Computed effective hole mass, band gap and effective electron mass for a set of crystals of space group P2/c

This table summarises the effective hole mass, band gap and effective electron mass of 13 crystals of space group P2/c. Each value comes from a PBE calculation run in VASP.

```
crystal	hole mass (mₑ)	band gap (eV)	electron mass (mₑ)
TaInO4	2.12	3.499	1.05
LaTaO4	1.92	3.894	1.74
CsSbSe2	1.84	1.370	0.59
YNbO4	1.79	3.441	1.97
LuNbO4	1.76	3.396	2.44
KSbSe2	1.38	1.129	0.38
SiGeO4	1.06	2.908	0.31
Cd2SO4	0.60	1.711	0.37
NaAuTe4	0.58	0.417	0.35
ScAlIn2N4	0.48	1.713	0.20
YSc4GaN6	0.47	0.530	0.31
CaMgZnN2	0.41	1.274	0.18
SrMgZnN2	0.36	1.047	0.15
```

- Of the crystals listed, LuNbO4 has the largest effective electron mass (2.44 mₑ) and SrMgZnN2 the smallest (0.15 mₑ).
- There is a broad tendency for a larger effective electron mass to go with a larger effective hole mass.
- The tendency does not hold for LuNbO4 and TaInO4. The effective electron mass is 2.44 mₑ for LuNbO4 and 1.05 mₑ for TaInO4, while the effective hole mass is 1.76 mₑ and 2.12 mₑ respectively, so the effective hole mass of LuNbO4 is smaller.
- The 6 crystals that contain oxygen have a mean effective electron mass of 1.31 mₑ, compared with 0.31 mₑ for the rest.